### Computed effective electron mass and band gap of crystals that contain tin

The table holds calculated effective electron mass and band gap. It covers 13 crystals that contain tin. The method is mBJ, and the program is VASP. The input structures had been relaxed with r2SCAN. Unlike the other columns, the mean atomic mass needs no calculation. It is fixed by the formula.

| crystal | mean atomic mass (u) | electron mass (mₑ) | band gap (eV) |
|---|---|---|---|
| Tl2SnI6 (Fm-3m) | 143.2 | 0.21 | 0.443 |
| ZrSnS4 (Imma) | 56.4 | 0.34 | 1.097 |
| HfSnO3 (cubic perovskite) | 69.0 | 0.31 | 2.584 |
| TiGe2SnO6 (Fm-3m) | 40.8 | 0.36 | 2.916 |
| Ba3Ti2SnO9 (Cmmm) | 51.4 | 2.27 | 3.109 |
| HfSiSn2O8 (Pmmm) | 47.7 | 0.36 | 3.201 |
| Ba2ZrSnO6 (P4/mmm) | 58.1 | 0.35 | 3.622 |
| BaHf2SnO6 (Pmm2) | 70.9 | 0.89 | 3.962 |
| SnO2 (P6_222) | 50.2 | 0.47 | 4.385 |
| HfSi2SnO8 (Cm) | 40.1 | 0.51 | 4.550 |
| SiGeSn2O8 (C2) | 38.8 | 0.65 | 4.875 |
| SiGeSnO6 (P2) | 35.0 | 0.64 | 5.423 |
| Si2SnO6 (C222) | 30.1 | 0.84 | 5.785 |

The effective electron mass ranges from 0.21 mₑ for Tl2SnI6 to 2.27 mₑ for Ba3Ti2SnO9. A larger effective electron mass tends to go with a larger band gap. Ba3Ti2SnO9 and HfSi2SnO8 run against this tendency. The effective electron mass of Ba3Ti2SnO9 is larger, at 2.27 mₑ against 0.51 mₑ. Yet its band gap is smaller, at 3.109 eV against 4.550 eV. A further case runs against the tendency. For BaHf2SnO6, the effective electron mass is 0.89 mₑ, and for SiGeSnO6 it is 0.64 mₑ. The band gap of BaHf2SnO6 is smaller, at 3.962 eV compared to 5.423 eV for SiGeSnO6. The mean effective electron mass is 1.17 mₑ for the 3 crystals that contain barium. For the remaining crystals it is 0.47 mₑ.

Whether all of these crystals can be made is not shown by these calculations. Some have never been made.